For 8 crystals of space group P4/nmm, the density, mean nearest-neighbour distance and minimum direct gap given below were calculated with PBE+D3 using CP2K. Unlike the other columns, the mean atomic mass derives from the formula rather than from the calculations.

```json
[
  {"crystal": "RbCuTe", "mean atomic mass (u)": 92.20, "density (g/cm³)": 5.216, "mean nearest-neighbour distance (Å)": 3.010, "minimum direct gap (eV)": 0.47},
  {"crystal": "AgI", "mean atomic mass (u)": 117.39, "density (g/cm³)": 6.142, "mean nearest-neighbour distance (Å)": 2.920, "minimum direct gap (eV)": 1.32},
  {"crystal": "Bi2S2O", "mean atomic mass (u)": 99.62, "density (g/cm³)": 7.410, "mean nearest-neighbour distance (Å)": 2.535, "minimum direct gap (eV)": 0.91},
  {"crystal": "LaCuSeO", "mean atomic mass (u)": 74.36, "density (g/cm³)": 6.825, "mean nearest-neighbour distance (Å)": 2.451, "minimum direct gap (eV)": 1.59},
  {"crystal": "PbO", "mean atomic mass (u)": 111.60, "density (g/cm³)": 8.752, "mean nearest-neighbour distance (Å)": 2.353, "minimum direct gap (eV)": 2.11},
  {"crystal": "SnO", "mean atomic mass (u)": 67.35, "density (g/cm³)": 6.025, "mean nearest-neighbour distance (Å)": 2.270, "minimum direct gap (eV)": 1.99},
  {"crystal": "CdSnO2", "mean atomic mass (u)": 65.78, "density (g/cm³)": 6.450, "mean nearest-neighbour distance (Å)": 2.254, "minimum direct gap (eV)": 1.41},
  {"crystal": "MgSnO2", "mean atomic mass (u)": 43.75, "density (g/cm³)": 4.739, "mean nearest-neighbour distance (Å)": 2.085, "minimum direct gap (eV)": 1.81}
]
```

A higher mean atomic mass tends to go with a larger mean nearest-neighbour distance, although not in every case. PbO has a higher mean atomic mass than RbCuTe (111.60 u against 92.20 u), yet its mean nearest-neighbour distance is smaller, at 2.353 Å against 3.010 Å. Among the crystals listed, RbCuTe has the largest mean nearest-neighbour distance, at 3.010 Å, and MgSnO2 the smallest mean nearest-neighbour distance, at 2.085 Å.